Computed values of minimum direct gap, electron affinity, layer spacing and ionisation energy for sheets that contain selenium

For 12 sheets that contain selenium, the table gives the minimum direct gap, electron affinity, layer spacing and ionisation energy as calculated with rev-vdW-DF2 in VASP.

```
crystal                    form  minimum direct gap (eV)  electron affinity (eV)  layer spacing (Å)  ionisation energy (eV)
W2Se3S                 2 layers                     1.48                   3.803               6.51                    5.03
GeSn2Se6               2 layers                     0.19                   5.773               6.06                    5.97
Sc2Ge2Se5              2 layers                     0.85                   5.098              15.88                    5.95
MoSe2                  2 layers                     1.45                   4.197               6.50                    5.36
PtSe2                  2 layers                     0.82                   4.850               5.14                    5.14
Sc4Te5Se               2 layers                     0.41                   5.093               9.94                    5.51
WSe2       parallel, Se over Se                     1.60                   3.856               7.18                    5.30
ZrSe2                  3 layers                     1.03                   5.433               6.15                    5.72
SnSe2                  4 layers                     0.78                   5.573               6.08                    6.07
GaSe       parallel, Se over Se                     1.58                   4.272               8.65                    5.78
PtSnSe4                3 layers                     0.57                   5.158               5.68                    5.52
Sb6Te7Se2              2 layers                     0.41                   4.698              10.10                    5.06
```

- On the whole, a larger electron affinity goes with a smaller minimum direct gap.
- Compare ZrSe2 and Sb6Te7Se2: the first has the larger electron affinity, 5.433 eV against 4.698 eV, but its minimum direct gap is larger, 1.03 eV against 0.41 eV.
- SnSe2 and Sc4Te5Se form a second exception: SnSe2 has the larger electron affinity (5.573 eV against 5.093 eV), yet its minimum direct gap is larger (0.78 eV against 0.41 eV).
- No crystal here exceeds WSe2 in minimum direct gap, and none falls below GeSn2Se6.